## Computed values of maximum atomic spin moment and maximum gap near the Fermi level for point defects in crystals that contain scandium

The following table gives the calculated maximum atomic spin moment and maximum gap near the Fermi level of 12 point defects in crystals that contain scandium. The calculations were carried out with PBEsol in SIESTA. The structures used here had previously been relaxed with r2SCAN.

| crystal | crystal structure | defect | max. spin moment of an atom (μB) | max. gap near the Fermi level (eV) |
|---|---|---|---|---|
| ScZnGaO4 | R3m | P-doped, cell of 28 atoms | 0.59 | 0.70 |
| MgScGaO4 | R3m | Au-doped, cell of 28 atoms | 0.43 | 1.01 |
| ScAlInN3 | P3m1 | N vacancy (next to 3 In and 1 Sc), cell of 47 atoms | 0.13 | 1.03 |
| ScBiO3 | R3c | Pb-doped, cell of 30 atoms | 0.22 | 1.49 |
| Sc3Al3WO12 | R3 | O interstitial, cell of 39 atoms | 0.74 | 2.59 |
| Sc2GaInO6 | R3 | Sc vacancy (site 2 of 2), cell of 39 atoms | 0.60 | 2.82 |
| LaScSi2O7 | C2 | 4.76% N | 0.69 | 2.87 |
| LaY2Sc3O9 | Cm | Ca-doped, cell of 30 atoms | 0.44 | 3.26 |
| ScInSi2O7 | C2 | Cd-doped, cell of 44 atoms | 0.14 | 3.53 |
| LuScAl2O6 | P-3m1 | Cl-doped, cell of 30 atoms | 0.23 | 3.61 |
| Sc2AlGaO6 | R3 | Si-doped, cell of 40 atoms | 0.11 | 4.19 |
| ScAl2GaO6 | R3 | Al vacancy (site 1 of 2), cell of 39 atoms | 0.46 | 4.31 |

No clear relation between the maximum atomic spin moment and the maximum gap near the Fermi level can be discerned in this table. Among the crystals listed, the Al vacancy in ScAl2GaO6 has the largest maximum gap near the Fermi level, at 4.31 eV, whereas the smallest maximum gap near the Fermi level, 0.70 eV, belongs to P-doped ScZnGaO4.